### A table of crystals that contain bromine with their elastic constant C12, shear modulus and elastic constant C44

Calculations with optB88-vdW in CP2K give the elastic constant C12, shear modulus and elastic constant C44 for the 9 crystals that contain bromine in the table below.

| crystal | structure | C12 (GPa) | shear modulus (GPa) | C44 (GPa) |
|---|---|---|---|---|
| Pt2BrN | P-4m2 | 54.52 | 27 | 17.6 |
| AuBr | P4_2/ncm | 20.96 | 8 | 9.2 |
| CdIBr | P3m1 | 18.01 | 9 | 5.9 |
| InSnPBr | R3m | 17.37 | 12 | 11.4 |
| Ge3I4Br2 | P-3m1 | 13.22 | 9 | 6.1 |
| BaIBr | P3m1 | 11.16 | 5 | 6.0 |
| SnIBr | P3m1 | 10.35 | 7 | 7.6 |
| BiSbBr6 | R3 | 10.23 | 6 | 6.4 |
| SrIBr | P3m1 | 9.51 | 7 | 6.4 |

Of all the crystals in the table, Pt2BrN has the highest shear modulus, 27 GPa, and BaIBr the lowest, 5 GPa. On the whole, the elastic constant C12 is higher where the shear modulus is higher, although this is a tendency and not a strict rule. One exception: SrIBr has a higher shear modulus than BaIBr (7 GPa against 5 GPa), while its elastic constant C12 is lower (9.51 GPa against 11.16 GPa). Likewise, InSnPBr has a higher shear modulus than AuBr (12 GPa and 8 GPa), while its elastic constant C12 is lower: 17.37 GPa for InSnPBr and 20.96 GPa for AuBr. If we take the 5 crystals that contain iodine, their shear modulus averages 7 GPa. For the rest of the table the average is 13 GPa.